The table below lists the surface energy and minimum direct gap of 10 films with (100) faces, calculated with PBE in Quantum ESPRESSO.

```
crystal            crystal structure    film  surface energy (J/m²)  minimum direct gap (eV)
Cd2HgTe2Se(100)                I-4m2   9.2 Å                   0.17                    0.872
CsLiTeO4(100)                    I-4   6.0 Å                   0.19                    3.113
GaIn2AsP2(100)                  Imm2   4.2 Å                   0.45                    1.858
Al2Ga3Sb2As3(100)              I-4m2   8.4 Å                   0.52                    0.724
Al2Ga3AsP4(100)                 Imm2   7.9 Å                   0.76                    1.341
YTaO4(100)                     I-4m2   6.0 Å                   0.83                    1.989
GeSnO4(100)                  P-42_1m   9.3 Å                   0.85                    1.457
Mg3PN(100)                      Pnma  11.8 Å                   1.04                    1.169
Mg4ZnS5(100)                    C2/m  21.2 Å                   1.08                    1.362
MgGeN2(100)                   Pna2_1   5.6 Å                   1.47                    1.536
```

Of all the crystals listed, MgGeN2(100) comes out with the highest surface energy (1.47 J/m²), while Cd2HgTe2Se(100) has the lowest (0.17 J/m²). Sorting the crystals by minimum direct gap does not bring any clear order into the surface energy.